Table of point defects in crystals that contain sulfur with change in volume per atom and substitution energy

The table lists change in volume per atom and substitution energy for 7 point defects in crystals that contain sulfur. I calculated all values with SevenNet-l3i5 in SevenNet 0.13.0.

```
crystal      crystal structure                      defect  change in volume (%)  substitution energy (eV)
PbS                  rock salt  Sb-doped, cell of 32 atoms                 0.796                     0.909
Mg2SeS                    P3m1   P-doped, cell of 32 atoms                -0.066                     2.088
Sn4TeSe2S5                  Cm   I-doped, cell of 24 atoms                 3.029                    -0.202
MgNi4S8                   R-3m  Zn-doped, cell of 26 atoms                 3.221                    -0.506
Zn3CdTeS3                 P3m1  As-doped, cell of 32 atoms                -1.902                     0.661
Ga2Ag2TeS3                  C2  Br-doped, cell of 32 atoms                 2.125                     0.170
Mg3Pb4Se4S3                R3m  As-doped, cell of 42 atoms                 0.070                     1.325
```

P-doped Mg2SeS has the highest substitution energy in the table, 2.088 eV. Zn-doped MgNi4S8 has the lowest, -0.506 eV. Crystals with a larger change in volume per atom mostly have a lower substitution energy. As-doped Mg3Pb4Se4S3 and As-doped Zn3CdTeS3 go against this. As-doped Mg3Pb4Se4S3 has the larger change in volume per atom (0.070 % against -1.902 %), yet its substitution energy is higher: 1.325 eV against 0.661 eV. I treat the defects as neutral and take the pure elements as the source and sink of atoms.